The table lists the estimated Vickers hardness, density of states near the Fermi level and elastic constant C44 of 10 crystals that contain phosphorus, calculated with PBEsol in VASP.

| crystal | structure | estimated Vickers hardness (GPa) | DOS within 0.2 eV of the Fermi level (states/eV per atom) | C44 (GPa) |
|---|---|---|---|---|
| InBSbP | P3m1 | 7.2 | 0.359 | 33.8 |
| InB2AsP2 | P3m1 | 6.3 | 0.213 | 27.5 |
| Al2GaPN2 | P3m1 | 8.7 | 0.104 | 50.9 |
| Al2PN | P-4m2 | 9.0 | 0.103 | 84.0 |
| In2BSb2P | I-4m2 | 4.4 | 0.101 | 39.5 |
| InB3P4 | P-4m2 | 12.4 | 0.096 | 92.3 |
| AlGa3P2N2 | P3m1 | 9.0 | 0.090 | 51.9 |
| In2BAsP2 | P3m1 | 3.7 | 0.084 | 28.8 |
| GaBAsP | R3m | 11.2 | 0.071 | 65.9 |
| Ga4Sb3P | P-43m | 5.2 | 0.019 | 42.5 |

Elastic constant C44 ranges from 27.5 GPa for InB2AsP2 to 92.3 GPa for InB3P4. As a rule, a higher elastic constant C44 goes with a higher estimated Vickers hardness, though not in every case.

In2BSb2P goes against this: its elastic constant C44 is higher than that of InB2AsP2 (39.5 GPa against 27.5 GPa), yet its estimated Vickers hardness is lower (4.4 GPa against 6.3 GPa). Ga4Sb3P has a higher elastic constant C44 than InBSbP (42.5 GPa against 33.8 GPa), yet a lower estimated Vickers hardness (5.2 GPa against 7.2 GPa). This pair is a further exception.